Mean nearest-neighbour distance and density of crystals that contain zinc

The mean nearest-neighbour distance and density reported here for 9 crystals that contain zinc are calculated values. I obtained them with PBEsol, as implemented in VASP 6.6.1, and list them in the table.

```
crystal       structure  mean nearest-neighbour distance (Å)  density (g/cm³)
CaZnAg             C2/m                                 2.78              5.6
Nb6ZnNi            Pm-3                                 2.56              8.7
MnZnS2            P-3m1                                 2.53              4.7
Zn3HgTe2SeS        P3m1                                 2.49              6.1
Zn4PbS5          I4/mmm                                 2.45              5.8
Mg5Zn3TeSeS6         Cm                                 2.40              3.3
Zn3Se2S              R3                                 2.37              5.0
ZnCdSnO3           P3m1                                 2.10              6.3
Mg2Zn3Cd3O8        P3m1                                 2.00              5.5
```

The mean nearest-neighbour distance ranges from 2.00 Å for Mg2Zn3Cd3O8 to 2.78 Å for CaZnAg. The density and the mean nearest-neighbour distance show no consistent relation across these crystals.